**Tabulated volume per atom and formation energy for crystals of space group I-4m2**

Each of the 8 crystals of space group I-4m2 in the table has been treated with SevenNet-0+D3(BJ) in SevenNet, and the volume per atom and formation energy given there are the results of these calculations.

```json
[
  {"crystal": "CdHg4Te5", "volume per atom (Å³)": 35.17, "formation energy (eV/atom)": -0.155},
  {"crystal": "CdHg4Se5", "volume per atom (Å³)": 29.44, "formation energy (eV/atom)": -0.257},
  {"crystal": "CdHg4S5", "volume per atom (Å³)": 25.90, "formation energy (eV/atom)": -0.296},
  {"crystal": "Zn4CdSe5", "volume per atom (Å³)": 23.85, "formation energy (eV/atom)": -0.653},
  {"crystal": "ZrHfTi2O8", "volume per atom (Å³)": 12.37, "formation energy (eV/atom)": -3.212},
  {"crystal": "Lu2AsPO8", "volume per atom (Å³)": 12.01, "formation energy (eV/atom)": -2.829},
  {"crystal": "HfSiO4", "volume per atom (Å³)": 11.48, "formation energy (eV/atom)": -2.976},
  {"crystal": "Sc2AlInN4", "volume per atom (Å³)": 11.00, "formation energy (eV/atom)": -1.288}
]
```

The volume per atom ranges from 11.00 Å³ for Sc2AlInN4 to 35.17 Å³ for CdHg4Te5. Where the formation energy is higher, the volume per atom is usually larger too. A comparison of Sc2AlInN4 with ZrHfTi2O8 runs the other way. With −1.288 eV/atom against −3.212 eV/atom, the formation energy of Sc2AlInN4 is higher, while its volume per atom, 11.00 Å³ against 12.37 Å³, is smaller. In the series CdHg4S5 25.90 Å³, CdHg4Se5 29.44 Å³, CdHg4Te5 35.17 Å³, one element is replaced at each step by the next member down its group, and the volume per atom rises each time.